## Table: Fermi velocity, net spin moment per atom, degree of spin polarisation near the Fermi level and density of states near the Fermi level for crystals of space group Imm2

The Fermi velocity, net spin moment per atom, degree of spin polarisation near the Fermi level and density of states near the Fermi level of 9 crystals of space group Imm2 follow, all computed in VASP with r2SCAN. All structures were relaxed with PBEsol before these calculations.

\begin{tabular}{lrrrr}
\hline
crystal & mean Fermi velocity (×10⁵ m/s) & net moment per atom (μB) & degree of spin polarisation (\%) & DOS within 0.2 eV of the Fermi level (states/eV per atom) \\
\hline
FeNiPd & 4.5 & 1.346 & 56 & 0.58 \\
CoNiPt & 3.8 & 1.013 & 62 & 0.75 \\
Co3Pd & 3.6 & 1.451 & 69 & 0.81 \\
FeCoPt & 3.4 & 1.742 & 69 & 0.84 \\
Co2NiCu & 3.3 & 1.060 & 68 & 0.84 \\
CoNiCu & 3.0 & 0.846 & 70 & 0.94 \\
Ni3Pd & 2.6 & 0.653 & 76 & 1.16 \\
HfVN2 & 1.8 & 0.249 & 65 & 0.17 \\
ZrVN2 & 1.8 & 0.248 & 63 & 0.22 \\
\hline
\end{tabular}

Crystals with a higher density of states near the Fermi level tend to have a higher degree of spin polarisation near the Fermi level as well. Compare FeNiPd with HfVN2: the density of states near the Fermi level of FeNiPd is higher at 0.58 states/eV per atom (against 0.17 states/eV per atom), but its degree of spin polarisation near the Fermi level of 56 % is lower than the 65 % of HfVN2.